# Films with (001) faces compared by mean nearest-neighbour distance, maximum atomic spin moment, surface energy and work function

Using PBEsol as implemented in Quantum ESPRESSO, we obtain the mean nearest-neighbour distance, maximum atomic spin moment, surface energy and work function of 10 films with (001) faces, shown in the table.

| crystal | crystal structure | film | mean nearest-neighbour distance (Å) | max. spin moment of an atom (μB) | surface energy (J/m²) | work function (eV) |
|---|---|---|---|---|---|---|
| Fe4Co(001) | I4/mmm | 14.1 Å | 2.4171 | 2.9 | 3.07 | 4.064 |
| MnFe2Ni3(001) | P2/m | 18.2 Å | 2.4392 | 2.9 | 2.51 | 5.020 |
| MnGe(001) | P2_13 | 9.4 Å | 2.4141 | 2.8 | 1.65 | 4.444 |
| MnAs(001) | Pnma | 11.9 Å | 2.3566 | 2.7 | 1.61 | 4.766 |
| MnFe2Co2(001) | C2/m | 8.9 Å | 2.3672 | 2.7 | 2.95 | 4.411 |
| FeCo5(001) | P2/m | 12.0 Å | 2.4223 | 2.5 | 2.52 | 5.209 |
| CoO(001) | rock salt | 4.2 Å | 1.9937 | 2.4 | 0.54 | 4.475 |
| Nb2CrCN2(001) | Immm | 13.8 Å | 2.0868 | 1.9 | 2.02 | 3.506 |
| CoNi(001) | Fd-3m | 6.9 Å | 2.3902 | 1.9 | 2.81 | 4.874 |
| FeB(001) | Cmcm | 4.4 Å | 1.9282 | 1.6 | 3.48 | 5.112 |

The 4 crystals that contain manganese have a mean maximum atomic spin moment of 2.8 μB, and the others one of 2.2 μB. The maximum atomic spin moment mostly increases along with the mean nearest-neighbour distance: a larger mean nearest-neighbour distance usually comes with a larger maximum atomic spin moment. The tendency does not hold for FeCo5(001) and MnGe(001). With a mean nearest-neighbour distance of 2.4223 Å, FeCo5(001) exceeds MnGe(001) (2.4141 Å) in this respect, but its maximum atomic spin moment of 2.5 μB is smaller than that of MnGe(001), which is 2.8 μB.